Crystals of three elements: minimum direct gaps

The minimum direct gaps below were calculated for 18 crystals of three elements with RPBE, using ABINIT 10.8.3. Before these calculations, each structure was relaxed with PBEsol. The mean atomic mass is derived from the formula alone.

```
crystal,structure,mean atomic mass (u),minimum direct gap (eV)
ZrSi3O8,C2,25,5.47
AlBN2,R3m,16,4.04
ScAlN2,R3m,25,3.27
KNbO3,R3m,36,3.09
GeSiO3,cubic perovskite,30,2.60
BaTiO3,P4mm,47,2.29
TiGe3O8,C2/m,33,2.05
SiSnC2,P3m1,43,1.83
Zn2SeS,P6_3mc,60,1.75
Ca4Te3Se,Pm-3m,78,1.60
AgTcO4,I4_1/a,45,1.58
Sc3InN4,P-6m2,38,1.44
Ga4AsP3,R3m,56,1.40
MgSiP2,I-42d,29,1.36
Ga4As3P,Pm,67,0.86
Al3SbAs2,P3m1,59,0.75
Ca3SbN,Pm-3m,51,0.41
Sr3SbN,Pm-3m,80,0.26
```

The mean atomic mass is mostly lower where the minimum direct gap is larger. BaTiO3 and MgSiP2 break the pattern. The minimum direct gap of BaTiO3 is larger (2.29 eV against 1.36 eV), but its mean atomic mass is higher (47 u against 29 u). Minimum direct gap ranges from 0.26 eV for Sr3SbN to 5.47 eV for ZrSi3O8.